### Crystals of space group C2: effective hole mass and band gap

Calculations with LDA in VASP supply the effective hole mass and band gap of 16 crystals of space group C2, which the following table sets side by side. All calculations start from crystal structures that PBEsol has already relaxed. The mean atomic mass does not come from the calculations. It follows directly from the chemical formula.

| crystal | mean atomic mass (u) | hole mass (mₑ) | band gap (eV) |
|---|---|---|---|
| Hf2CO6 | 51.7 | 2.774 | 3.90 |
| HfZnSi2O7 | 37.5 | 2.748 | 3.98 |
| Si2CO6 | 18.2 | 2.721 | 6.09 |
| LuYSi2O7 | 39.3 | 2.507 | 4.68 |
| Si3GeO8 | 23.7 | 2.401 | 4.48 |
| YScSi2O7 | 27.5 | 2.304 | 4.65 |
| ScInSi2O7 | 29.8 | 2.250 | 3.57 |
| ScGaSi2O7 | 25.7 | 2.086 | 4.10 |
| SnC2O6 | 26.5 | 2.027 | 2.64 |
| ZnSi2GeO7 | 27.8 | 2.019 | 3.61 |
| LaLuTa2O8 | 67.0 | 2.014 | 3.84 |
| LaYTa2O8 | 59.8 | 2.003 | 3.90 |
| ZnSi2SnO7 | 32.0 | 1.918 | 3.07 |
| LuYTa2O8 | 62.8 | 1.789 | 3.92 |
| BaLaBiI8 | 136.4 | 0.806 | 1.12 |
| Al2Ga2CdHgTe8 | 109.1 | 0.216 | 1.11 |

Si2CO6 has the largest band gap in the table, 6.09 eV, while Al2Ga2CdHgTe8 has the smallest, 1.11 eV. Where the band gap is larger, the effective hole mass tends to be larger too.

Compare YScSi2O7 with Hf2CO6. The band gap is larger for YScSi2O7, 4.65 eV against 3.90 eV, and still the effective hole mass of YScSi2O7 is smaller: 2.304 mₑ against 2.774 mₑ. The mean band gap reaches 4.25 eV in the 9 crystals that contain silicon and 2.92 eV in the remaining crystals. Whether every one of these crystals can be made is a question such calculations leave open. Some exist only on paper.